We start with 11 crystals that contain phosphorus. Their effective electron mass and minimum direct gap were calculated with PBE in VASP, and the table shows the results. Before these calculations, the structures had been relaxed with another method, PBEsol.

| crystal | structure | electron mass (mₑ) | minimum direct gap (eV) |
|---|---|---|---|
| B6PN5 | P31m | 0.41 | 3.582 |
| ScGaP2O8 | P-4 | 0.70 | 5.033 |
| GaBP2 | R3m | 0.32 | 1.239 |
| CdPO3 | R3 | 1.44 | 1.649 |
| Li4PCl | R-3m | 0.34 | 0.743 |
| GaAlP2 | P3m1 | 0.29 | 1.696 |
| Ga6PN5 | P31m | 0.15 | 1.365 |
| K4CuAgP2 | C2/m | 0.39 | 1.254 |
| GaBP2 | P3m1 | 0.32 | 1.027 |
| Al6PN5 | P31m | 0.29 | 3.216 |
| LiAgP2S6 | C2 | 2.27 | 1.518 |

The minimum direct gap and the effective electron mass seem to vary independently in this set of crystals, with no clear pattern linking them.

Calculations of this kind do not tell us whether all of these crystals can actually be made, and some of them exist only on paper.